Minimum optical phonon frequency, lattice parameter a and maximum zone-centre phonon frequency without LO shift of crystals with the cubic Laves structure

This exercise uses 11 crystals with the cubic Laves structure. Their minimum optical phonon frequency, lattice parameter a and maximum zone-centre phonon frequency without LO shift come from calculations with r2SCAN in VASP 6.6.1.

```
crystal  min. optical phonon at Γ (cm⁻¹)   a (Å)  max. phonon at Γ, no LO shift (cm⁻¹)
LuAl2                                127  7.7060                                   430
YCo2                                 124  7.1703                                   245
SrPt2                                 85  7.8282                                   190
BaPd2                                 83  8.0180                                   185
SrPd2                                 81  7.8683                                   211
CaPd2                                 67  7.6801                                   250
ThRu2                                 27  7.6407                                   243
Au2Pb                                -25  8.0451                                   174
YSn2                                 -52  8.6775                                   175
HfTa2                                -54  7.8075                                   229
ZrIr2                                -86  7.3939                                   255
```

YSn2 has the largest lattice parameter a in the table, 8.6775 Å. The smallest lattice parameter a belongs to YCo2, with 7.1703 Å. As a rule, the maximum zone-centre phonon frequency without LO shift is lower in the crystals whose lattice parameter a is larger. The rule is not strict. LuAl2 has a larger lattice parameter a than YCo2 (7.7060 Å against 7.1703 Å). Yet its maximum zone-centre phonon frequency without LO shift is higher: 430 cm⁻¹ against 245 cm⁻¹.

Some entries in the table carry a minus sign. These are imaginary frequencies, written as negative numbers. We conclude that the structure is not stable in this form.